# Computed mean nearest-neighbour distance, formation energy and maximum zone-centre phonon frequency without LO shift of crystals that contain strontium

I ran SevenNet-l3i5 calculations in SevenNet for 11 crystals that contain strontium, and the table gives the resulting mean nearest-neighbour distance, formation energy and maximum zone-centre phonon frequency without LO shift. Some of the crystals considered exist only on paper, and calculations of this type do not indicate which of them can be made.

```
crystal	mean nearest-neighbour distance (Å)	formation energy (eV/atom)	max. phonon at Γ, no LO shift (cm⁻¹)
SrLaSn2O6 (R32)	2.21	-2.257	439.93
SrHf2PbO6 (Fm-3m)	2.25	-2.957	820.93
Sr2ZrRuO6 (I4/m)	2.15	-2.509	770.39
Ba2SrSn3O9 (Cmmm)	2.25	-2.180	690.72
Sr6SiGeO2 (Imm2)	2.69	-1.373	272.01
BaSrYTaO6 (F-43m)	2.23	-3.135	815.59
NaSrCO3F (P-6m2)	1.83	-2.351	1376.43
Sr4P2O (I4/mmm)	2.71	-1.550	355.17
BaSrPb2O6 (Imm2)	2.28	-1.707	535.65
SrRu2PbO6 (I-42m)	2.13	-1.344	548.86
Sr3Si2As4 (C2/c)	2.63	-0.837	394.03
```

The highest formation energy in the table belongs to Sr3Si2As4 (-0.837 eV/atom), and the lowest to BaSrYTaO6 (-3.135 eV/atom). Crystals with a higher formation energy tend to have a lower maximum zone-centre phonon frequency without LO shift, although the trend is not strict. One departure from the trend: NaSrCO3F has a higher formation energy than BaSrYTaO6 (-2.351 eV/atom versus -3.135 eV/atom), while its maximum zone-centre phonon frequency without LO shift is higher (1376.43 cm⁻¹ versus 815.59 cm⁻¹).